# Computed density and density of states near the Fermi level of selected crystals that contain zirconium

For 14 crystals that contain zirconium, the density and density of states near the Fermi level were calculated with VASP at the MS-B86bl level and are given in the table.

| crystal | structure | density (g/cm³) | DOS within 0.2 eV of the Fermi level (states/eV per atom) |
|---|---|---|---|
| ZrNi4Sn | F-43m | 9.1 | 0.84 |
| ZrInNi4 | F-43m | 9.1 | 0.82 |
| ZrNi4Cu | F-43m | 8.7 | 0.56 |
| ZrZnNi4 | F-43m | 8.6 | 0.63 |
| ZrTaCo4Si4 | Cmmm | 8.0 | 0.40 |
| ZrNiGe | P6_3mc | 7.8 | 0.26 |
| ZrCo | CsCl type | 7.6 | 0.58 |
| Zr3Ag | I4/mmm | 7.5 | 1.18 |
| Zr3Sn | I4/mmm | 7.3 | 0.98 |
| Zr3In | I4/mmm | 7.2 | 0.91 |
| ZrHfAl4 | F-43m | 6.0 | 0.34 |
| Zr2AlN | R-3m | 5.6 | 0.36 |
| MgZr3 | I4/mmm | 5.5 | 0.80 |
| ZrP | P6_3/mmc | 5.4 | 0.28 |

For the 5 crystals that contain nickel, the mean density is 8.7 g/cm³. The rest have a mean of 6.7 g/cm³. Comparing the density of states near the Fermi level with the density for these crystals gives no clear relation.